Crystals that contain tungsten: mean nearest-neighbour distance and density

We ran r2SCAN calculations in GPAW for 18 crystals that contain tungsten. The table shows the resulting mean nearest-neighbour distance and density. The mean atomic mass is not a calculated result. It follows from the formula.

| crystal | mean atomic mass (u) | mean nearest-neighbour distance (Å) | density (g/cm³) |
|---|---|---|---|
| Tl2WCl6 (Fm-3m) | 89.5 | 2.608 | 5.66 |
| HfW (CsCl type) | 181.2 | 2.882 | 16.33 |
| TaNbW2Si6Ge2 (Pc) | 79.6 | 2.641 | 9.17 |
| TaAl2W3Mo2 (C2) | 122.3 | 2.572 | 13.00 |
| Ir7W (Fm-3m) | 191.2 | 2.729 | 22.09 |
| TaW14Mo (I-42m) | 178.2 | 2.594 | 18.18 |
| VWC (P3m1) | 82.3 | 2.057 | 11.72 |
| Y2WO6 (Cmce) | 50.8 | 2.019 | 6.56 |
| Ag12W (Im-3) | 113.7 | 2.801 | 10.54 |
| HfNbW2Mo4 (P4/mmm) | 127.9 | 2.770 | 12.88 |
| K2TiWO6 (P4/mmm) | 40.6 | 2.076 | 5.58 |
| RuWCN (P3m1) | 77.7 | 2.097 | 12.70 |
| Ta6WSi7 (C2/m) | 104.7 | 2.505 | 10.87 |
| Ti3WSi4 (Pm) | 55.0 | 2.463 | 6.30 |
| TaNb2Ru2W (P4mm) | 125.5 | 2.741 | 12.88 |
| WAs2 (I4/mcm) | 111.2 | 2.555 | 10.99 |
| WMoC (Pnc2) | 97.3 | 2.099 | 13.01 |
| HfWSi2Ge2 (C2) | 94.0 | 2.563 | 9.92 |

Crystals with a higher mean atomic mass mostly have a higher density as well. The trend fails for Ag12W and RuWCN. Ag12W has the higher mean atomic mass of the two, 113.7 u against 77.7 u. Still, its density is lower, at 10.54 g/cm³ against 12.70 g/cm³. Why is Ag12W less dense than RuWCN when its atoms are heavier? Its atoms take up more room: 17.917 Å³ per atom against 10.163 Å³. Density is mean atomic mass over volume per atom.